For 9 crystals that contain arsenic, I calculated the band gap and effective hole mass with r2SCAN in VASP 6.6.1, and the results are in the table below.

| crystal | structure | band gap (eV) | hole mass (mₑ) |
|---|---|---|---|
| Mg4AsBr5 | P-62m | 2.40 | 1.78 |
| KAs4IO6 | P6/mmm | 2.97 | 0.94 |
| SrAsH | R3m | 0.99 | 0.29 |
| Ga7As6P | R3m | 1.07 | 0.14 |
| ZnGeAsP | P-4 | 1.21 | 0.16 |
| Al4Cu2AsPSe4 | C222 | 1.23 | 0.50 |
| In3AsP2 | Pmm2 | 0.66 | 0.13 |
| Ca4BiAsO | Cmcm | 1.36 | 0.27 |
| Al2Ga3InAs5P | Cm | 1.12 | 0.18 |

Looking at effective hole mass, Mg4AsBr5 comes out highest at 1.78 mₑ and In3AsP2 lowest at 0.13 mₑ. Broadly speaking, a crystal with a larger band gap also has a larger effective hole mass, but the pattern is not strict. Compare ZnGeAsP with SrAsH. The band gap of ZnGeAsP is larger (1.21 eV against 0.99 eV), and still its effective hole mass of 0.16 mₑ is smaller than that of SrAsH, which is 0.29 mₑ.